This screening covered 17 crystals of two elements. Their elastic constants C12 were computed with SevenNet-l3i5 in SevenNet 0.13.0 and are collected in the table. The mean atomic mass is not a calculated result. It follows directly from the chemical formula.

| crystal | structure | mean atomic mass (u) | C12 (GPa) |
|---|---|---|---|
| GaSb | zinc blende | 95.74 | 16 |
| ZnSe | rock salt | 72.18 | 52 |
| Zr5Se4 | I4/m | 85.78 | 55 |
| Ga2Ir | P4/mmm | 110.56 | 65 |
| Sn3N4 | P31c | 58.88 | 81 |
| CoCu2 | I4/mmm | 62.01 | 85 |
| LuAu | CsCl type | 185.97 | 86 |
| AlAg2 | I4/mmm | 80.91 | 97 |
| LaN | rock salt | 76.46 | 109 |
| AlCu2 | I4/mmm | 51.36 | 136 |
| ScPt | CsCl type | 120.02 | 145 |
| CoSn | CsCl type | 88.82 | 146 |
| AlPd | CsCl type | 66.70 | 159 |
| TaNb | CsCl type | 136.93 | 162 |
| NbV3 | P4/mmm | 61.43 | 165 |
| PdRu | P-3m1 | 103.75 | 184 |
| RuSi | CsCl type | 64.58 | 224 |

Knowing the elastic constant C12 of a crystal in this set tells us little about its mean atomic mass. TaNb and NbV3 have nearly the same elastic constant C12 (162 GPa and 165 GPa), but their mean atomic mass differs clearly: 136.93 u against 61.43 u. The highest elastic constant C12 in the table, 224 GPa, is found for RuSi. At the other end, GaSb has the lowest elastic constant C12, 16 GPa.